The values below are formation energies of 9 crystals of space group P6_3mc, computed with RPA@r2SCAN as implemented in VASP. Before these calculations, all structures had been relaxed with r2SCAN. The column for mean atomic mass is derived from the formula alone.

| crystal | mean atomic mass (u) | formation energy (eV/atom) |
|---|---|---|
| CuCSN | 30 | 0.1424 |
| CuCNO | 26 | -0.1437 |
| HfCuSn | 120 | -0.3235 |
| HfSiC2 | 58 | -0.1122 |
| YGaCO | 47 | -1.5730 |
| TiSiC2 | 25 | -0.1268 |
| YAlCO | 36 | -1.9125 |
| SiC | 20 | -0.3438 |
| YScCO | 40 | -2.0250 |

The formation energy ranges from -2.0250 eV/atom for YScCO to 0.1424 eV/atom for CuCSN. The data give no sign of a clear connection between formation energy and mean atomic mass. The 3 crystals that contain yttrium have a mean formation energy of -1.8368 eV/atom, the others a mean of -0.1513 eV/atom.